For 13 crystals that contain iodine, we calculated the formation energy, elastic constant C11, bulk modulus and band gap with PBEsol in GPAW, and the results are listed in the table.

| crystal | formation energy (eV/atom) | C11 (GPa) | bulk modulus (GPa) | band gap (eV) |
|---|---|---|---|---|
| Cs2PtI6 (Fm-3m) | -1.0514 | 16.59 | 11 | 0.3 |
| KSr2AsI2 (P-6m2) | -1.4711 | 41.36 | 24 | 1.0 |
| Rb2SnPbI6 (P4/mmm) | -1.0855 | 27.82 | 18 | 0.5 |
| Cs2NaI3 (P-3m1) | -1.5960 | 15.47 | 12 | 3.6 |
| Cs2CdPbI6 (Fm-3m) | -1.1603 | 38.30 | 20 | 1.0 |
| RbSr2AsI2 (P-6m2) | -1.4694 | 39.43 | 23 | 0.8 |
| CsGeI3 (R3m) | -1.0360 | 32.97 | 16 | 0.4 |
| Cs2WI6 (Fm-3m) | -0.9274 | 18.88 | 13 | 0.0 |
| RbGeI3 (cubic perovskite) | -0.9661 | 50.72 | 22 | 0.3 |
| Cs2ZrI6 (Fm-3m) | -1.4934 | 16.67 | 11 | 1.7 |
| CsSrI3 (cubic perovskite) | -1.8204 | 36.26 | 15 | 3.6 |
| CsGeI2Br (P4/mmm) | -1.1064 | 52.87 | 23 | 0.2 |
| KNaI2 (R-3m) | -1.5310 | 23.01 | 15 | 3.7 |

In most cases, going to a crystal with a higher elastic constant C11 also brings a higher bulk modulus. The tendency does not hold everywhere. Take CsSrI3 and Rb2SnPbI6: CsSrI3 has the higher elastic constant C11, 36.26 GPa against 27.82 GPa, but its bulk modulus of 15 GPa is lower than the 18 GPa of Rb2SnPbI6. Among the crystals that contain germanium, of which there are 3, the elastic constant C11 averages 45.52 GPa. The rest of the table averages 27.38 GPa.